## Calculated density and formation energy for crystals that contain strontium

The table lists 8 crystals that contain strontium with their density and formation energy. All values were calculated with SevenNet-l3i5 in SevenNet 0.13.0.

\begin{tabular}{lrr}
\hline
crystal & density (g/cm³) & formation energy (eV/atom) \\
\hline
SrIrO3 (Cmcm) & 8.6 & -1.638 \\
BaSrZr2O6 (R3m) & 5.5 & -3.210 \\
Sr2FeH6 (Fm-3m) & 3.8 & -0.498 \\
Sr2Au3Sb3O8 (R32) & 8.2 & -1.032 \\
Sr2ScReO6 (Fm-3m) & 6.3 & -2.653 \\
BaSrHfTiO6 (Pmm2) & 6.6 & -3.237 \\
Sr2TiSi2O8 (P4bm) & 3.7 & -2.999 \\
Sr3As4 (Fdd2) & 4.6 & -0.957 \\
\hline
\end{tabular}

Among these crystals, the density of SrIrO3 is highest, namely 8.6 g/cm³. That of Sr2TiSi2O8 is lowest, namely 3.7 g/cm³. In this table, the formation energy and the density show no clear relation.